Crystals of space group P4/mmm: formation energy, bulk modulus and density

This entry holds the formation energy, bulk modulus and density of 12 crystals of space group P4/mmm, as calculated with PBEsol in GPAW. The mean atomic mass is fixed by the formula and is not an output of the calculations.

```
crystal     formation energy (eV/atom)  bulk modulus (GPa)  density (g/cm³)  mean atomic mass (u)
CuPt                           -0.1084                 222             16.1                 129.3
TaMo7                          -0.0667                 269             11.4                 106.6
CuPbO2                         -0.7330                 124              9.3                  75.7
ZrMoN2                         -1.0982                 307              8.3                  53.8
ZrZn2Ga                        -0.4659                 116              7.6                  72.9
Mn2ZnAl                        -0.0615                 138              6.6                  50.6
TeSe                            0.0627                  50              6.4                 103.3
SrCa2PbO                       -1.5703                  53              5.4                  78.2
GaInS2                         -0.4616                  75              5.3                  62.2
GeSnS2                         -0.3402                  65              5.0                  63.9
Li3TlTe2Se                     -0.5395                  33              4.8                  79.9
Al3Co                          -0.2739                 112              4.2                  35.0
```

The bulk modulus is highest for ZrMoN2, with 307 GPa, and lowest for Li3TlTe2Se, with 33 GPa. In most pairs of crystals, the one with the higher density also has the higher bulk modulus. The tendency does not hold for TeSe and Al3Co. Although TeSe has the higher density, 6.4 g/cm³ compared with 4.2 g/cm³, its bulk modulus of 50 GPa is lower than the 112 GPa of Al3Co.